Below are calculated values of the distance to the site's neighbours and change in volume per atom for 14 point defects in crystals that contain sulfur, obtained with PBEsol in GPAW 26.7.0.

| crystal | crystal structure | defect | mean distance to neighbours (Å) | change in volume (%) |
|---|---|---|---|---|
| Cd6Te2Se3S | P3m1 | P-doped, cell of 36 atoms | 2.47 | −2.08 |
| ZnS | P6_3mc | 25% In | 2.64 | 10.19 |
| CuS2 | Pa-3 | 12.5% Se | 2.19 | 2.46 |
| Cu2ZnSnS4 | I-4 | Al-doped, −1.6% biaxial strain in the (001) plane, cell of 32 atoms | 2.28 | 0.72 |
| Pb4SeS3 | R-3m | P-doped, cell of 32 atoms | 2.90 | −1.46 |
| HfSnS4 | Imma | Bi-doped, cell of 24 atoms | 2.71 | 2.31 |
| Cu2HgGeS4 | I-42m | 10% Cd | 2.51 | 2.57 |
| InS | Pnnm | 12.5% Cd | 2.71 | −6.45 |
| CdS | rock salt | Hg-doped, cell of 32 atoms | 2.72 | 0.32 |
| Cd3SeS2 | P3m1 | 25% As | 2.64 | −0.21 |
| Zn3CdSeS3 | Pm | Bi-doped, +1% biaxial strain in the (001) plane, cell of 32 atoms | 2.65 | 1.47 |
| Cd3SnS4 | Cmmm | 12.5% As | 2.73 | 0.05 |
| Ge2TeS | Pm | 25% P | 2.47 | −2.00 |
| TaCu3S4 | P-43m | 6.25% As | 2.44 | 0.59 |

Sorting the crystals by distance to the site's neighbours gives no clear ordering of the change in volume per atom.